The table lists the net spin moment per atom and density of states near the Fermi level of 13 films that contain iron, calculated with LDA in SIESTA 5.4.2. Before these calculations, the structures had been relaxed with PBE.

| crystal | crystal structure | film | net moment per atom (μB) | DOS within 0.2 eV of the Fermi level (states/eV per atom) |
|---|---|---|---|---|
| MnFe2Co3(100) | – | 8 Å, Mn at the surface | 2.386 | 1.0 |
| Fe6CoPd(010) | – | 8 Å, Pd at the surface | 2.209 | 1.0 |
| Mn3Ga2Fe3(111) | – | 8 Å, Mn at the surface | 2.039 | 1.3 |
| Fe2Co5(100) | C2/m | 7.9 Å | 1.981 | 1.3 |
| Fe2Co3Pt(100) | – | 8 Å, Pt at the surface | 1.846 | 1.2 |
| FeCoNi(100) | I4mm | 5.0 Å | 1.717 | 1.3 |
| Fe2Ni3(001) | Immm | 12.6 Å | 1.467 | 1.0 |
| FeNi2(11-20) | – | 8 Å, Fe at the surface | 1.438 | 1.4 |
| FeNiPt(11-20) | P3m1 | 5.3 Å | 1.317 | 1.2 |
| FeHgPt2(110) | P4/mmm | 4.1 Å | 0.978 | 0.8 |
| FeCoNi2B2(110) | Fmm2 | 5.4 Å | 0.608 | 1.0 |
| Nb5Mn3Fe2(010) | – | 11 Å, Fe at the surface | 0.389 | 1.1 |
| Ta9Fe2(111) | – | 10 Å, Fe at the surface | 0.193 | 1.4 |

The values show no systematic dependence of the net spin moment per atom on the density of states near the Fermi level. The net spin moment per atom is largest for MnFe2Co3(100), at 2.386 μB, and smallest for Ta9Fe2(111), at 0.193 μB.